Crystals of three elements: calculated volume per atom and density

This table collects calculated volume per atom and density for 16 crystals of three elements, obtained with r2SCAN in VASP. Unlike the other columns, the mean atomic mass comes directly from the formula, not from the calculations.

| crystal | volume per atom (Å³) | density (g/cm³) | mean atomic mass (u) |
|---|---|---|---|
| YHO2 (P2_1/m) | 11.0 | 4.59 | 30.5 |
| Ti2NbCo9 (Cmmm) | 11.3 | 8.81 | 59.9 |
| NbMoO4 (Pmn2_1) | 11.4 | 6.14 | 42.1 |
| Y2C3N6 (C2/m) | 12.7 | 3.53 | 27.1 |
| CoNi2Pd3 (Amm2) | 13.2 | 10.41 | 82.6 |
| Ru3MoGe4 (R3) | 14.6 | 9.83 | 86.2 |
| MgCd3O4 (Pm) | 15.2 | 5.81 | 53.2 |
| AlW2Mo3 (Pm) | 15.6 | 12.09 | 113.8 |
| HfTiS2 (Imm2) | 16.1 | 7.50 | 72.6 |
| In4Ni3Ag (P4/mmm) | 16.3 | 9.47 | 92.9 |
| TiAlAg (P6_3/mmc) | 16.5 | 6.14 | 60.9 |
| TaNb3Sb4 (Pmm2) | 21.2 | 9.26 | 118.3 |
| AgAu2Sn (P-6m2) | 21.8 | 11.82 | 155.1 |
| MgCdS2 (P3m1) | 24.0 | 3.47 | 50.2 |
| Cd3HgSe4 (P3m1) | 29.1 | 6.08 | 106.7 |
| SnBi2Se4 (I-4m2) | 29.3 | 6.90 | 121.8 |

The largest volume per atom in the table belongs to SnBi2Se4 (29.3 Å³), the smallest to YHO2 (11.0 Å³). In this table, volume per atom and mean atomic mass tend to rise together.

Against this tendency, MgCdS2 combines a larger volume per atom than Ru3MoGe4 (24.0 Å³ against 14.6 Å³) with a mean atomic mass that is lower (50.2 u against 86.2 u). Another counterexample is found in TiAlAg and AlW2Mo3. With 16.5 Å³, TiAlAg has a larger volume per atom than AlW2Mo3 with 15.6 Å³, while its mean atomic mass (60.9 u) is lower than that of AlW2Mo3 (113.8 u). A mean volume per atom of 22.8 Å³ holds for the 3 crystals that contain cadmium, and a mean of 16.2 Å³ for all others.